Maximum atomic spin moment and distance to the site's neighbours of palladium-doped crystals

Each row of the table is one of 10 palladium-doped crystals, and the columns give its maximum atomic spin moment and distance to the site's neighbours. The numbers were calculated in the unnamed plane-wave code with PBEsol.

| crystal | crystal structure | defect | max. spin moment of an atom (μB) | mean distance to neighbours (Å) |
|---|---|---|---|---|
| SiO2 | P4_12_12 | Pd-doped, cell of 24 atoms | 0.68 | 1.9037 |
| Si3N4 | P6_3/m | Pd-doped, cell of 42 atoms | 0.63 | 1.9846 |
| ZnO | wurtzite | Pd-doped, cell of 36 atoms | 1.09 | 2.1353 |
| GeNi2O4 | spinel | Pd-doped, cell of 28 atoms | 1.56 | 2.1511 |
| CuPN2 | I-42d | Pd-doped, cell of 64 atoms | 0.48 | 2.1677 |
| CdSe | wurtzite | Pd-doped, cell of 36 atoms | 0.73 | 2.4905 |
| FeNi3 | Cu3Au type | Pd-doped, cell of 32 atoms | 2.90 | 2.5242 |
| Ni3Pt | Cu3Au type | Pd-doped, cell of 32 atoms | 0.72 | 2.5974 |
| MnPt3 | Cu3Au type | Pd-doped, cell of 32 atoms | 3.78 | 2.7357 |
| SmCu4Ag | F-43m | Pd-doped, cell of 24 atoms | 5.46 | 2.9548 |

As a rule, the distance to the site's neighbours is larger where the maximum atomic spin moment is larger. This is a tendency, not a strict law. Compare Pd-doped GeNi2O4 with Pd-doped Ni3Pt. Although Pd-doped GeNi2O4 has the larger maximum atomic spin moment (1.56 μB, against 0.72 μB), its distance to the site's neighbours of 2.1511 Å is smaller than the 2.5974 Å of Pd-doped Ni3Pt. The same happens for Pd-doped SiO2 and Pd-doped CuPN2. Although Pd-doped SiO2 has a larger maximum atomic spin moment (0.68 μB, against 0.48 μB for Pd-doped CuPN2), its distance to the site's neighbours is smaller, at 1.9037 Å compared with 2.1677 Å. Averaging the distance to the site's neighbours over the 3 crystals that contain oxygen gives 2.0634 Å. The same average over the other crystals gives 2.4936 Å.